### Crystals that contain iridium, calculated mean nearest-neighbour distance and density

In the table, 9 crystals that contain iridium are given with their mean nearest-neighbour distance and density, which were obtained from LDA calculations in the unnamed plane-wave code.

\begin{tabular}{lrrr}
\hline
crystal & structure & mean nearest-neighbour distance (Å) & density (g/cm³) \\
\hline
Sr6MgCdIr2O12 & R32 & 2.14 & 7.1 \\
MnAlNiIr & Pmmm & 2.53 & 11.2 \\
Hf2Ir & I4/mcm & 2.74 & 16.1 \\
CoIr2RuSi8 & P2/m & 2.33 & 7.5 \\
CoPdIr2Si8 & Cmmm & 2.34 & 7.5 \\
Ti2CuIr & P2\_1/m & 2.52 & 10.4 \\
Cr3Fe3Ir2 & P-6m2 & 2.43 & 13.1 \\
Ti3IrSi4 & Pm & 2.45 & 6.7 \\
NiIr & R-3m & 2.54 & 17.1 \\
\hline
\end{tabular}

The mean nearest-neighbour distance of Hf2Ir, 2.74 Å, is the largest value in the table. At the other end, 2.14 Å is obtained for Sr6MgCdIr2O12. In general, the mean nearest-neighbour distance is larger where the density is higher. An exception is found for CoIr2RuSi8 and Ti3IrSi4: the density of CoIr2RuSi8 is higher (7.5 g/cm³ against 6.7 g/cm³), yet its mean nearest-neighbour distance is smaller (2.33 Å against 2.45 Å).